Crystals of four elements: minimum direct gap and effective hole mass

Calculations with PW91 in FLEUR give the minimum direct gap and effective hole mass of 10 crystals of four elements, collected in the table below. The structures themselves come from an earlier relaxation with PBEsol.

| crystal | minimum direct gap (eV) | hole mass (mₑ) |
|---|---|---|
| GaInAg2O4 (P2/m) | 0.48 | 0.7 |
| KScTi2O6 (I-42m) | 2.07 | 1.1 |
| MgZnPbS3 (P3m1) | 1.66 | 0.4 |
| NaMgHBr2 (Pmmm) | 4.01 | 1.2 |
| Li5AgSO2 (P4/mmm) | 2.66 | 1.2 |
| BaNa4S2Cl2 (P4/mmm) | 2.53 | 1.4 |
| ZrTiPd2Sn2 (P-4m2) | 0.50 | 0.8 |
| KCuAgI3 (Pmm2) | 1.61 | 0.7 |
| Y3Sc2InN6 (P2/m) | 0.57 | 0.5 |
| Sr2HfTiO6 (I4/m) | 2.82 | 2.0 |

Where the effective hole mass is larger, the minimum direct gap is mostly larger too. Not every pair fits. With an effective hole mass of 0.8 mₑ, ZrTiPd2Sn2 is ahead of MgZnPbS3 at 0.4 mₑ, but its minimum direct gap of 0.50 eV is smaller than the 1.66 eV of MgZnPbS3. Among the 3 crystals that contain titanium, the mean effective hole mass is 1.3 mₑ. For all the others it is 0.9 mₑ.